# A table of surface energy and mean nearest-neighbour distance for films with (110) faces that contain oxygen

We begin with a table of 9 films with (110) faces that contain oxygen and their surface energy and mean nearest-neighbour distance. The values come from calculations with PBEsol, carried out in Quantum ESPRESSO 7.5.

```
crystal      crystal structure    film  surface energy (J/m²)  mean nearest-neighbour distance (Å)
Al4CO4(110)             Cmc2_1   9.6 Å                    2.4                                 1.77
AlGaO3(110)               C2/m   5.8 Å                    1.2                                 1.80
HfTiO4(110)           I4_1/amd   9.5 Å                    1.0                                 1.86
ZrTiO4(110)             Pmc2_1  10.7 Å                    0.5                                 1.88
Cu4SO(110)               P-43m   9.6 Å                    0.5                                 1.96
ZrO2(110)             I4_1/amd   8.5 Å                    1.5                                 1.98
In2O3(110)                C2/m  12.7 Å                    1.3                                 2.05
MgZnO2(110)             P4/mmm   6.4 Å                    0.9                                 2.11
SrO(110)             rock salt   5.4 Å                    1.4                                 2.48
```

In this table the surface energy and the mean nearest-neighbour distance show no clear relation to each other.